We report the band gap, effective electron mass, maximum zone-centre phonon frequency without LO shift and minimum optical phonon frequency of 9 crystals of space group R3m, calculated at the PBEsol level with the unnamed plane-wave code.

```json
[
  {"crystal": "ZrHf2N4", "band gap (eV)": 0.7, "electron mass (mₑ)": 0.240, "max. phonon at Γ, no LO shift (cm⁻¹)": 795.5, "min. optical phonon at Γ (cm⁻¹)": 64.5},
  {"crystal": "TiSnPb2O6", "band gap (eV)": 2.6, "electron mass (mₑ)": 0.844, "max. phonon at Γ, no LO shift (cm⁻¹)": 774.1, "min. optical phonon at Γ (cm⁻¹)": -97.8},
  {"crystal": "Zn3Be2SeS4", "band gap (eV)": 2.1, "electron mass (mₑ)": 0.210, "max. phonon at Γ, no LO shift (cm⁻¹)": 617.5, "min. optical phonon at Γ (cm⁻¹)": 46.9},
  {"crystal": "AlIn4As2P3", "band gap (eV)": 0.3, "electron mass (mₑ)": 0.038, "max. phonon at Γ, no LO shift (cm⁻¹)": 424.1, "min. optical phonon at Γ (cm⁻¹)": 33.3},
  {"crystal": "Al7Sb3As4", "band gap (eV)": 0.5, "electron mass (mₑ)": 0.108, "max. phonon at Γ, no LO shift (cm⁻¹)": 370.8, "min. optical phonon at Γ (cm⁻¹)": 32.4},
  {"crystal": "GaIn4P5", "band gap (eV)": 0.5, "electron mass (mₑ)": 0.061, "max. phonon at Γ, no LO shift (cm⁻¹)": 357.3, "min. optical phonon at Γ (cm⁻¹)": 39.4},
  {"crystal": "MgZn4Se4S", "band gap (eV)": 1.4, "electron mass (mₑ)": 0.122, "max. phonon at Γ, no LO shift (cm⁻¹)": 333.4, "min. optical phonon at Γ (cm⁻¹)": 33.6},
  {"crystal": "Ti2Pt2SiGe", "band gap (eV)": 0.9, "electron mass (mₑ)": 0.539, "max. phonon at Γ, no LO shift (cm⁻¹)": 325.1, "min. optical phonon at Γ (cm⁻¹)": 89.8},
  {"crystal": "MgCd4Te5", "band gap (eV)": 0.9, "electron mass (mₑ)": 0.076, "max. phonon at Γ, no LO shift (cm⁻¹)": 260.8, "min. optical phonon at Γ (cm⁻¹)": 20.4}
]
```

Among these crystals, TiSnPb2O6 has the largest band gap (2.6 eV) and AlIn4As2P3 the smallest (0.3 eV). As a general tendency, the effective electron mass is larger in crystals whose band gap is larger. For Zn3Be2SeS4 and Ti2Pt2SiGe the pattern is reversed: Zn3Be2SeS4 leads in band gap (2.1 eV against 0.9 eV), yet its effective electron mass is smaller (0.210 mₑ against 0.539 mₑ).

In the phonon table, negative frequencies denote imaginary modes, which indicate that the structure is not stable in this form. The calculations say nothing about whether each of these crystals can be made, and a few are so far only on paper.